In the following table I have gathered the lattice parameter a, density and density of states near the Fermi level of 15 crystals of the WC type, which were obtained from MS2 calculations carried out in VASP.

```
crystal,a (Å),density (g/cm³),DOS within 0.2 eV of the Fermi level (states/eV per atom)
AuPt,2.7730,20.51,0.5
WN,2.8329,16.33,0.5
TaN,2.9271,15.14,0.0
TaCo,2.8038,13.97,1.1
HfN,3.0610,13.69,0.7
LuHf,3.2900,12.17,1.2
HfV,3.1215,10.45,0.7
ZrHf,3.1912,10.02,0.8
MoN,2.8560,9.08,0.5
MoC,2.9051,8.70,0.2
NbCo,2.8097,8.67,1.1
MgHf,3.0013,7.95,0.6
CrN,2.6594,6.93,0.7
TiCo,2.8440,6.73,1.4
InP,3.8016,5.70,0.4
```

Of all the crystals in the table, InP has the largest lattice parameter a at 3.8016 Å, while CrN has the smallest lattice parameter a at 2.6594 Å. There is no clear link between the density and the lattice parameter a in the data collected here. In the series CrN 2.6594 Å, MoN 2.8560 Å, WN 2.8329 Å, only one element changes as it moves down a group of the periodic table, but the lattice parameter a neither rises nor falls all the way.